Collected here are the mean nearest-neighbour distance and band gap of 12 crystals that contain aluminium, as obtained from revPBE calculations in VASP.

```
crystal    structure  mean nearest-neighbour distance (Å)  band gap (eV)
AlB2N3         I-4m2                                1.661           3.25
AlBAsN           R3m                                1.811           0.40
VAlC2            R3m                                1.915           0.82
NbAlO4         P-4m2                                1.928           2.03
Sc2AlN3       I4/mmm                                2.109           0.36
ScAlN2          C2/m                                2.115           0.84
YSc2AlN4      I4/mmm                                2.164           0.46
HfAl2W3C2       P3m1                                2.311           0.00
HfAlWC         P-6m2                                2.360           0.00
ZrAlWC         P-6m2                                2.372           0.00
AlNi          P4/mmm                                2.519           0.00
AlRh         WC type                                2.565           0.00
```

Taken on their own, the 3 crystals that contain tungsten give a mean band gap of 0.00 eV, against 0.91 eV for the rest. On the whole, a larger mean nearest-neighbour distance goes with a smaller band gap in this table. An exception to the tendency is found in ScAlN2 and AlBAsN, where the mean nearest-neighbour distance is larger for ScAlN2 (2.115 Å versus 1.811 Å) while the band gap of ScAlN2 is larger (0.84 eV versus 0.40 eV). Another counterexample is provided by YSc2AlN4 and Sc2AlN3. With 2.164 Å, YSc2AlN4 has a larger mean nearest-neighbour distance than Sc2AlN3, which has 2.109 Å, but the band gap of YSc2AlN4, 0.46 eV, is larger than that of Sc2AlN3, 0.36 eV.

With revPBE, calculated band gaps tend to fall below the measured values. These calculations leave open whether each crystal can be made. Several may exist only on paper.